**Table of volume per atom and maximum zone-centre phonon frequency without LO shift for crystals that contain ruthenium**

All entries in the table come from PBEsol calculations in VASP 6.6.1 and give the volume per atom and maximum zone-centre phonon frequency without LO shift of 12 crystals that contain ruthenium.

| crystal | volume per atom (Å³) | max. phonon at Γ, no LO shift (cm⁻¹) |
|---|---|---|
| RuWGe2 (Heusler) | 14.288 | 211.4 |
| Zr2RuN (P6_3/mmc) | 14.781 | 507.1 |
| LaRu2P2 (I4/mmm) | 17.051 | 388.6 |
| LaRu2 (cubic Laves) | 18.286 | 238.9 |
| NbRu2 (cubic Laves) | 15.146 | 311.0 |
| PtRuW2 (Pmm2) | 14.783 | 202.8 |
| V2RuRe (Heusler) | 13.349 | 246.6 |
| RuW (WC type) | 14.555 | 170.2 |
| InRu2W (Heusler) | 15.304 | 209.9 |
| Al5Ru (I4/mcm) | 16.399 | 450.2 |
| RuAsN (Pmn2_1) | 12.305 | 617.4 |
| ZrRuSb (half-Heusler) | 20.548 | 187.5 |

ZrRuSb has the largest volume per atom (20.548 Å³) and RuAsN the smallest volume per atom (12.305 Å³). Compared across the table, volume per atom and maximum zone-centre phonon frequency without LO shift follow no evident pattern. For Zr2RuN and PtRuW2, the volume per atom is almost the same, 14.781 Å³ and 14.783 Å³, whereas the maximum zone-centre phonon frequency without LO shift is clearly different, 507.1 cm⁻¹ and 202.8 cm⁻¹.